### Mean nearest-neighbour distance, elastic constant C12, elastic constant C11 and elastic constant C44 for a set of crystals of space group P-6m2

The table below lists the mean nearest-neighbour distance, elastic constant C12, elastic constant C11 and elastic constant C44 of 13 crystals of space group P-6m2, all calculated with PET-OMat-S in UPET.

| crystal | mean nearest-neighbour distance (Å) | C12 (GPa) | C11 (GPa) | C44 (GPa) |
|---|---|---|---|---|
| Cr2BiSb | 2.778 | 50 | 104 | 65.6 |
| TaNb4N5 | 2.239 | 185 | 592 | 198.1 |
| Ta6VSiC4 | 2.294 | 182 | 376 | 82.5 |
| Cr4MoN5 | 2.046 | 218 | 587 | 119.0 |
| Ti6SeS5 | 2.491 | 59 | 207 | 150.5 |
| CoNiPd2Ge2 | 2.495 | 153 | 274 | 50.0 |
| Pb3Te2Se | 3.219 | 33 | 50 | 21.0 |
| Ti4AlCoN2 | 2.239 | 90 | 295 | 71.4 |
| MgMn6Al2GaAs3 | 2.558 | 91 | 243 | 52.2 |
| Al2AgSn2Sb | 2.922 | 64 | 72 | 12.7 |
| NdFeCuSi3 | 2.527 | 89 | 191 | 67.7 |
| AgAu2Bi | 2.809 | 77 | 65 | 19.4 |
| KBa2PCl2 | 3.216 | 20 | 40 | 9.8 |

There is a tendency, rather than a strict rule, for a higher elastic constant C11 to accompany a smaller mean nearest-neighbour distance. Compare TaNb4N5 with Cr4MoN5. The elastic constant C11 is 592 GPa for TaNb4N5 and 587 GPa for Cr4MoN5, so TaNb4N5 has the higher elastic constant C11, but its mean nearest-neighbour distance is larger: 2.239 Å against 2.046 Å. For the mean nearest-neighbour distance, the extremes are Pb3Te2Se (3.219 Å) and Cr4MoN5 (2.046 Å), the former being the largest and the latter the smallest.